# Table of computed density and volume per atom for crystals that contain hafnium

The following table presents the density and volume per atom of 12 crystals that contain hafnium, as calculated with PBEsol using the unnamed code.

| crystal | structure | density (g/cm³) | volume per atom (Å³) |
|---|---|---|---|
| Hf6Ge7Pb2C | P3m1 | 8.50 | 24.476 |
| HfVS4 | P2_1/c | 5.32 | 18.618 |
| HfVO4 | Pmc2_1 | 4.68 | 17.354 |
| HfTaSi4 | P2_1/m | 8.58 | 15.222 |
| HfFeGe | P-62m | 11.56 | 14.701 |
| BaSrHf2O6 | Imm2 | 8.07 | 13.946 |
| YbHfWO6 | P4mm | 8.63 | 13.503 |
| ScHf3N4 | Pm-3m | 11.69 | 11.300 |
| HfNb3N4 | Imm2 | 9.78 | 10.888 |
| HfTa2Nb3N6 | Amm2 | 11.81 | 10.585 |
| HfW4C5 | R-3m | 15.28 | 10.580 |
| Hf2Ti3VN6 | Cm | 8.81 | 9.981 |

The values of the density span the interval between 4.68 g/cm³, found for HfVO4, and 15.28 g/cm³, found for HfW4C5. As a rule, though with some deviations, the crystals whose density is higher are those whose volume per atom is smaller. One deviation concerns ScHf3N4 and Hf2Ti3VN6. The density is higher for ScHf3N4, at 11.69 g/cm³ against 8.81 g/cm³, but the volume per atom of ScHf3N4, 11.300 Å³, is larger than that of Hf2Ti3VN6, 9.981 Å³. ScHf3N4 occupies more volume per atom than Hf2Ti3VN6 and is nevertheless denser. The explanation lies in the mean atomic mass, which is 79.6 u for ScHf3N4 and 53.0 u for Hf2Ti3VN6, since density is the ratio of mean atomic mass to volume per atom.